## Films that contain gallium: minimum direct gap, electron affinity and ionisation energy

Below are the minimum direct gap, electron affinity and ionisation energy of 8 films that contain gallium. All values were calculated with HSE06@PBE using GPAW. Relaxation of the structures had been done with r2SCAN in advance.

```
crystal         crystal structure    film  minimum direct gap (eV)  electron affinity (eV)  ionisation energy (eV)
AlGaAsP(11-20)               P3m1   5.9 Å                      1.8                   4.206                   5.915
GaIn2AsP2(010)               Imm2  18.4 Å                      1.4                   3.926                   5.328
Ga5As2P3(100)                  C2  13.1 Å                      1.8                   3.530                   5.145
Ga2AsP(11-20)                 R3m   9.8 Å                      1.8                   3.988                   5.484
AlGa5N6(10-10)               P31m   9.5 Å                      3.3                   3.470                   6.742
GaAlN2(100)                Pca2_1  10.9 Å                      3.5                   3.102                   6.520
Al2GaAsP2(010)               Imm2   9.8 Å                      1.9                   4.261                   5.838
AlGa2N3(100)               Cmc2_1  14.2 Å                      3.6                   3.185                   6.814
```

The highest ionisation energy in the table belongs to AlGa2N3(100) (6.814 eV), the lowest to Ga5As2P3(100) (5.145 eV). In most cases, the crystals whose ionisation energy is higher also have a larger minimum direct gap. Not every pair follows this. For AlGaAsP(11-20), the ionisation energy is higher than for Al2GaAsP2(010) (5.915 eV against 5.838 eV), but the minimum direct gap is smaller (1.8 eV against 1.9 eV). Of the crystals in the table, 5 contain phosphorus. Their mean ionisation energy is 5.542 eV, while the remaining ones average 6.692 eV.